**Band gaps computed for crystals of space group I4/mmm**

The band gaps given here for 6 crystals of space group I4/mmm are results of PBE0 calculations carried out with VASP. The calculations were based on structures previously relaxed with PBEsol. The mean atomic mass column follows directly from the formula, not from the calculations.

```
crystal    band gap (eV)  mean atomic mass (u)
Sc3In2N5             2.1                 43.45
Hf2N2O               3.7                 80.20
K4I2BrCl             5.4                 65.69
Li3BrCl2             7.8                 28.60
Sc2InN3              2.3                 41.13
Ba3Y2O5F2            6.0                 58.98
```

Li3BrCl2 has the largest band gap of the table, 7.8 eV, and Sc3In2N5 the smallest, 2.1 eV. For these crystals, the band gap shows no clear dependence on the mean atomic mass. The 3 crystals that contain nitrogen have a mean band gap of 2.7 eV, the others one of 6.4 eV.